Table 1 gives calculated values of mean nearest-neighbour distance and density for 13 crystals that contain oxygen. The calculations used SevenNet-l3i5 and were run in SevenNet. Mean atomic masses are fixed by the composition. They do not depend on the calculations.

```json
[
  {"crystal": "Sr3Ir2O7", "structure": "Ccce", "mean nearest-neighbour distance (Å)": 2.1400, "mean atomic mass (u)": 63, "density (g/cm³)": 7.68},
  {"crystal": "TiO2", "structure": "Pnma", "mean nearest-neighbour distance (Å)": 1.8516, "mean atomic mass (u)": 27, "density (g/cm³)": 2.58},
  {"crystal": "MoO2", "structure": "P4_2/mnm", "mean nearest-neighbour distance (Å)": 2.0204, "mean atomic mass (u)": 43, "density (g/cm³)": 5.82},
  {"crystal": "Mg3Al2O6", "structure": "R3m", "mean nearest-neighbour distance (Å)": 1.9364, "mean atomic mass (u)": 20, "density (g/cm³)": 3.12},
  {"crystal": "NiBiO3", "structure": "R-3c", "mean nearest-neighbour distance (Å)": 2.0455, "mean atomic mass (u)": 63, "density (g/cm³)": 9.22},
  {"crystal": "Sr3Sn2O7", "structure": "I4/mmm", "mean nearest-neighbour distance (Å)": 2.1910, "mean atomic mass (u)": 51, "density (g/cm³)": 5.74},
  {"crystal": "TiSO5", "structure": "Pnma", "mean nearest-neighbour distance (Å)": 1.5687, "mean atomic mass (u)": 23, "density (g/cm³)": 2.69},
  {"crystal": "NaHO", "structure": "R3m", "mean nearest-neighbour distance (Å)": 1.4095, "mean atomic mass (u)": 13, "density (g/cm³)": 2.09},
  {"crystal": "ZrHfGe2O8", "structure": "Pmm2", "mean nearest-neighbour distance (Å)": 2.0730, "mean atomic mass (u)": 45, "density (g/cm³)": 7.25},
  {"crystal": "BaO", "structure": "NiAs type", "mean nearest-neighbour distance (Å)": 2.7840, "mean atomic mass (u)": 77, "density (g/cm³)": 5.91},
  {"crystal": "NbNO", "structure": "I4_1md", "mean nearest-neighbour distance (Å)": 1.9761, "mean atomic mass (u)": 41, "density (g/cm³)": 4.99},
  {"crystal": "TiSiO4", "structure": "Pnc2", "mean nearest-neighbour distance (Å)": 1.7930, "mean atomic mass (u)": 23, "density (g/cm³)": 4.26},
  {"crystal": "LuTiSeO6", "structure": "P312", "mean nearest-neighbour distance (Å)": 1.9674, "mean atomic mass (u)": 44, "density (g/cm³)": 6.15}
]
```

The data show a tendency for the mean nearest-neighbour distance and the mean atomic mass to move together. A crystal with a larger mean nearest-neighbour distance mostly has a higher mean atomic mass. One exception concerns Mg3Al2O6 and TiSO5. Of the two, Mg3Al2O6 has the larger mean nearest-neighbour distance, at 1.9364 Å compared with 1.5687 Å. Its mean atomic mass of 20 u is nevertheless lower than the 23 u found for TiSO5. Across the table, the mean nearest-neighbour distance is largest for BaO and smallest for NaHO. The two values are 2.7840 Å and 1.4095 Å.